# Point defects in crystals that contain molybdenum compared by change in volume per atom, maximum gap near the Fermi level and distance to the site's neighbours

The change in volume per atom, maximum gap near the Fermi level and distance to the site's neighbours of 10 point defects in crystals that contain molybdenum were calculated with Quantum ESPRESSO at the rev-vdW-DF2 level and are collected in the table.

| crystal | crystal structure | defect | change in volume (%) | max. gap near the Fermi level (eV) | mean distance to neighbours (Å) |
|---|---|---|---|---|---|
| Mo2Te3Se | P3m1 | 8.33% As | −2.53 | 0.37 | 2.5270 |
| WMoS4 | Pmma | P-doped, cell of 24 atoms | −0.95 | 0.52 | 2.4242 |
| WMo2Te6 | P3m1 | Re-doped, cell of 36 atoms | −0.14 | 0.48 | 2.6982 |
| MoS2 | P6_3/mmc | 6.25% Cl | −0.12 | 0.56 | 2.5193 |
| MoO3 | P2_1/m | W-doped, cell of 32 atoms | −0.03 | 1.73 | 1.8520 |
| WMoSeS3 | P3m1 | Nb-doped, cell of 24 atoms | 0.18 | 0.59 | 2.4547 |
| WMoTe3S | P3m1 | Cl-doped, cell of 24 atoms | 0.57 | 0.38 | 2.5711 |
| WMoTeSe3 | P3m1 | 5.56% I | 0.83 | 0.31 | 2.7819 |
| MoTe2 | P6_3/mmc | 25% I | 1.60 | 0.28 | 2.8610 |
| WMoSe2S2 | P3m1 | Sc-doped, cell of 24 atoms | 1.91 | 0.27 | 2.5513 |

The maximum gap near the Fermi level generally runs against the distance to the site's neighbours: where one is larger, the other is usually smaller. The tendency does not hold for Re-doped WMo2Te6 against Mo2Te3Se with 8.33% As: the distance to the site's neighbours is larger for Re-doped WMo2Te6 (2.6982 Å against 2.5270 Å), whereas its maximum gap near the Fermi level is larger (0.48 eV against 0.37 eV). The tendency also fails for WMoTeSe3 with 5.56% I and Sc-doped WMoSe2S2, where WMoTeSe3 with 5.56% I has the larger distance to the site's neighbours, at 2.7819 Å against 2.5513 Å, while its maximum gap near the Fermi level of 0.31 eV is larger than the 0.27 eV of Sc-doped WMoSe2S2. Averaged over the 5 crystals that contain tellurium, the maximum gap near the Fermi level is 0.36 eV. For the others it is 0.73 eV.